The table below lists the minimum optical phonon frequency and elastic constant C13 of 12 crystals that contain cadmium, calculated with MACE-MPA-0 in MACE.

| crystal | structure | min. optical phonon at Γ (cm⁻¹) | C13 (GPa) |
|---|---|---|---|
| La2CdMoO6 | R-3 | 53 | 58.57 |
| Mg2CdSb2 | P-3m1 | 51 | 26.40 |
| CdCuO2 | P4/mmm | -142 | 72.12 |
| CdSnO3 | R32 | 75 | 90.05 |
| ZnCd4O5 | I4/m | -74 | 99.00 |
| Mg3Zn3Cd2O8 | P3m1 | 31 | 76.19 |
| Mg3Cd2Te2Se3 | R3m | 21 | 25.72 |
| SrCdSn2O6 | R3 | 106 | 66.03 |
| ZrCdB2O6 | R-3 | 120 | 81.82 |
| Sc2CdPbO6 | P-6m2 | -178 | 83.57 |
| HfCdSb2 | P3m1 | 32 | 19.01 |
| Cd2SiSnO6 | R3 | 101 | 69.83 |

Of all entries, ZrCdB2O6 has the highest minimum optical phonon frequency, at 120 cm⁻¹, while Sc2CdPbO6 has the lowest minimum optical phonon frequency, at -178 cm⁻¹. In this set of crystals, minimum optical phonon frequency and elastic constant C13 do not appear to be related in any clear way. The mean minimum optical phonon frequency is 94 cm⁻¹ for the 3 crystals that contain tin and -10 cm⁻¹ for all others in the table. For the phonon frequencies in the table, the convention is followed that imaginary values are given as negative. An imaginary frequency shows that this form of the structure is not stable.